Here we have 14 sheets that contain sulfur, and the table gives their ionisation energy, minimum direct gap and electron affinity as we calculate them with PBE+D3(BJ) in CP2K.

| crystal | form | ionisation energy (eV) | minimum direct gap (eV) | electron affinity (eV) |
|---|---|---|---|---|
| MgAl2S4 | single layer | 5.53 | 2.23 | 3.427 |
| Ga8Se7S | single layer | 5.80 | 2.13 | 3.762 |
| GaS | 3 layers | 5.74 | 1.87 | 3.874 |
| Ga2SeS | 2 layers | 5.64 | 1.75 | 3.913 |
| Bi2S2O | single layer | 5.19 | 0.96 | 4.223 |
| In8Te2Se5S | single layer | 5.81 | 1.50 | 4.317 |
| Bi2Te2S | 2 layers | 5.00 | 0.66 | 4.398 |
| Sb2S3 | 2 layers | 5.88 | 1.04 | 4.844 |
| InS | parallel, S over a hollow | 6.23 | 1.41 | 4.854 |
| Sn3Se2S4 | single layer | 6.25 | 0.96 | 5.297 |
| Sn2Se3S | 2 layers | 6.03 | 0.78 | 5.336 |
| Bi2S3 | 2 layers | 6.03 | 0.68 | 5.357 |
| GeSn3S8 | 2 layers | 6.86 | 1.15 | 5.738 |
| In2S3 | single layer | 7.01 | 1.25 | 5.917 |

If we scan the electron affinity column, In2S3 comes out on top and MgAl2S4 ends up at the bottom. When the electron affinity goes up, the ionisation energy mostly goes up with it. Compare Bi2Te2S with Ga8Se7S. With 4.398 eV against 3.762 eV, Bi2Te2S has the larger electron affinity, yet its ionisation energy of 5.00 eV comes out lower than the 5.80 eV we find for Ga8Se7S. Group the 3 crystals that contain gallium together, and their mean electron affinity comes to 3.850 eV. The rest come to 4.883 eV.